The elastic constant C44, Debye temperature, bulk modulus and minimum direct gap of 7 crystals of space group R3 are given below. Each value is a calculated result. The calculations used LDA in the unnamed code.

| crystal | C44 (GPa) | elastic Debye temperature (K) | bulk modulus (GPa) | minimum direct gap (eV) |
|---|---|---|---|---|
| ScAlGa2O6 | 97.0 | 685.68 | 228 | 4.1 |
| Sc2AlInO6 | 93.9 | 646.99 | 202 | 3.7 |
| NaLiTaNbO6 | 69.9 | 525.77 | 123 | 3.3 |
| KNaTaNbO6 | 60.1 | 503.40 | 139 | 2.3 |
| NaTaNbCuO6 | 57.9 | 444.20 | 199 | 0.9 |
| ScAlGa2S6 | 31.9 | 394.81 | 98 | 1.6 |
| ScAlGa2Se6 | 23.1 | 270.17 | 79 | 0.8 |

The elastic constant C44 follows the order of the Debye temperature exactly. No crystal is out of place. Of all crystals here, ScAlGa2O6 has the highest elastic constant C44. Its value is 97.0 GPa. The lowest elastic constant C44 is that of ScAlGa2Se6, at 23.1 GPa. Some of these crystals exist only on paper. Whether all of them can be made is not shown by such calculations.